## Results for crystals that contain hafnium: minimum direct gaps

For 9 crystals that contain hafnium, I calculated the minimum direct gaps with r2SCAN, using VASP. The values are collected below. The mean atomic mass requires no calculation beyond the formula itself.

| crystal | mean atomic mass (u) | minimum direct gap (eV) |
|---|---|---|
| NaScHfTiO6 (F-43m) | 39 | 1.457 |
| Ba3HfTi2O9 (P4mm) | 55 | 2.392 |
| Hf2NbGaO8 (I-4) | 54 | 3.701 |
| HfCoBi (half-Heusler) | 149 | 1.648 |
| HfTiSi2O8 (Immm) | 34 | 1.841 |
| ZrHf2Pb3O9 (P4/mmm) | 81 | 2.920 |
| Hf3SnO8 (C222) | 65 | 4.854 |
| ZrHfO4 (R-3m) | 56 | 4.144 |
| ZrHfTiPb3O9 (P3m1) | 72 | 3.263 |

At the upper end of the minimum direct gap values is Hf3SnO8 with 4.854 eV. At the lower end is NaScHfTiO6 with 1.457 eV. In this set of crystals, the mean atomic mass and the minimum direct gap do not appear to be related in any clear way. Ba3HfTi2O9 and ZrHfO4 are practically equal in mean atomic mass (55 u, 56 u) yet differ clearly in minimum direct gap (2.392 eV, 4.144 eV). The 4 crystals that contain titanium have a mean minimum direct gap of 2.238 eV, against 3.453 eV for the others.